# Densities of states near the Fermi level of crystals of space group P-6

The values in the table were obtained from PBE calculations in GPAW and cover the densities of states near the Fermi level of 16 crystals of space group P-6. No calculation was needed for the mean atomic mass, which followed from the formula.

```
crystal      mean atomic mass (u)  DOS within 0.2 eV of the Fermi level (states/eV per atom)
Co6SiGeSn                      64                                                      1.031
Co3Pd3Si2Ge                    69                                                      0.891
Ru6SiGe2                       87                                                      0.850
Ti3Co3Si2Ge                    50                                                      0.788
Ti3Co3SiGe2                    55                                                      0.767
Ti6AlBSb                       50                                                      0.658
CaMgCuS3                       37                                                      0.523
Ta2WN3                         98                                                      0.395
Ni6SiGeSn                      64                                                      0.292
Ni3Pd3Si2Ge                    69                                                      0.262
Ni3Pt3Si2Ge                    99                                                      0.260
Pd6SiGe2                       90                                                      0.225
Pd6SiGeSn                      95                                                      0.219
Pt6SiGe2                      149                                                      0.211
Pd3Pt3Si2Ge                   115                                                      0.207
Pt6SiGeSn                     154                                                      0.195
```

The mean atomic mass and the density of states near the Fermi level mostly ran in opposite directions: crystals with a higher mean atomic mass generally showed a lower density of states near the Fermi level. Co3Pd3Si2Ge did not follow this tendency. Its mean atomic mass was higher than that of CaMgCuS3 (69 u against 37 u), yet its density of states near the Fermi level was higher, at 0.891 states/eV per atom against 0.523 states/eV per atom. Splitting the table gave a mean density of states near the Fermi level of 0.869 states/eV per atom for the 4 crystals that contain cobalt and of 0.358 states/eV per atom for the rest.